Table of work function and density of states near the Fermi level, films with (001) faces

19 films with (001) faces are listed below with their work function and density of states near the Fermi level. All values were calculated with LDA in CP2K 2026.2. All structures had been relaxed with PBEsol prior to the calculations.

```
crystal         crystal structure    film  work function (eV)  DOS within 0.2 eV of the Fermi level (states/eV per atom)
TiSe(001)                    Pnma  12.3 Å               4.184                                                       1.11
Zr2TiN3(001)                 Immm  18.9 Å               3.231                                                       0.47
Fe4B3(001)                   C2/c  11.1 Å               4.673                                                       0.64
V3Si4As2(001)                C222  19.3 Å               4.694                                                       0.51
Mo(001)                       bcc   4.7 Å               4.444                                                       2.18
CoNiSi4(001)                 C2/m   6.4 Å               5.091                                                       0.42
Cu2AgSn(001)                 Cmcm  11.0 Å               4.825                                                       0.34
MnGe(001)                   P2_13   4.7 Å               4.196                                                       0.63
MnFe2Ni3(001)                P2/m   6.1 Å               4.923                                                       1.05
Y2Al3As2(001)                C2/m  21.0 Å               3.880                                                       0.34
Ni2SiGe(001)                 P2_1   9.2 Å               4.610                                                       0.32
Al2Cu(001)                   P2/m  19.6 Å               4.422                                                       0.33
TiN(001)                rock salt   6.3 Å               3.351                                                       0.38
ZrN(001)                rock salt  18.2 Å               2.746                                                       0.31
NiAs2(001)                   Pnnm   8.8 Å               4.870                                                       0.50
CoNiSiGe(001)              P2_1/m  11.7 Å               4.395                                                       0.50
In2Ni3Bi2(001)               C2/m  15.4 Å               4.162                                                       0.50
MoSi2(001)                 I4/mmm   3.9 Å               4.657                                                       1.20
LaMg2Ni(001)                 Cmcm  16.5 Å               3.356                                                       0.54
```

Sorting by the density of states near the Fermi level gives no recognizable order in the work function.